**Calculated minimum optical phonon frequency and band gap of crystals that contain phosphorus**

This table summarises the minimum optical phonon frequency and band gap of 6 crystals that contain phosphorus. The values are not measured but were calculated with PBEsol in Quantum ESPRESSO 7.5.

```
crystal	structure	min. optical phonon at Γ (cm⁻¹)	band gap (eV)
LiCdP	half-Heusler	212	0.615
OsP4	P2_1/c	144	0.526
Si2BP	I-42d	196	0.229
In4SbAs2P	Pmm2	39	0.000
InPt5P	P4/mmm	60	0.000
NbP	NiAs type	158	0.000
```

The table shows a broad tendency for the minimum optical phonon frequency to follow the band gap: where the band gap is larger, the minimum optical phonon frequency is usually higher too. One departure concerns OsP4 and Si2BP. With a band gap of 0.526 eV, OsP4 exceeds Si2BP (0.229 eV), while its minimum optical phonon frequency, at 144 cm⁻¹, is lower than that of Si2BP, at 196 cm⁻¹.

Measured band gaps are usually larger than those obtained with PBEsol.